Crystals that contain gallium compared by band gap, lattice thermal conductivity at 300 K and maximum zone-centre phonon frequency without LO shift

The following 15 crystals that contain gallium were calculated with PBEsol, using the unnamed code. For each crystal the table shows the band gap, lattice thermal conductivity at 300 K and maximum zone-centre phonon frequency without LO shift.

```
crystal,structure,band gap (eV),lattice thermal conductivity at 300 K (W/(m K)),"max. phonon at Γ, no LO shift (cm⁻¹)"
AlGa4N5,R3m,2.00,119.6,771.9
Al2Ga2InN5,Imm2,1.48,73.6,743.8
Ga2O3,C2/m,2.22,16.2,734.4
GaInO3,R32,1.62,8.7,622.4
AlGa4P5,I-4m2,1.44,46.8,454.9
Al3GaAsP3,Pmm2,1.28,38.0,453.4
AlGaSbP,P3m1,0.24,25.8,379.4
Ga3AlAs4,R3m,0.64,29.1,366.4
Ga3AlAs4,Amm2,0.64,28.8,361.8
Ga5SbAsP3,R3m,0.00,18.2,358.8
Ga7As6P,R3m,0.56,28.6,358.8
Ga2InSb2P,P3m1,0.00,6.0,333.7
GaAs,zinc blende,0.42,37.7,262.4
Ga4Sb3As,P3m1,0.00,16.3,245.6
Ga2In2Bi3As,Pmm2,0.00,2.7,200.5
```

The maximum zone-centre phonon frequency without LO shift is highest for AlGa4N5 (771.9 cm⁻¹) and lowest for Ga2In2Bi3As (200.5 cm⁻¹). The band gap and the maximum zone-centre phonon frequency without LO shift tend to go together in this table: a larger band gap usually comes with a higher maximum zone-centre phonon frequency without LO shift. Compare GaAs with Ga5SbAsP3. Although GaAs has the larger band gap (0.42 eV versus 0.00 eV), its maximum zone-centre phonon frequency without LO shift of 262.4 cm⁻¹ is lower than the 358.8 cm⁻¹ of Ga5SbAsP3. The 8 crystals that contain arsenic have a mean maximum zone-centre phonon frequency without LO shift of 326.0 cm⁻¹, compared with 577.2 cm⁻¹ for the others. With PBEsol, calculated band gaps tend to be smaller than measured ones, so the values here should be read with that in mind.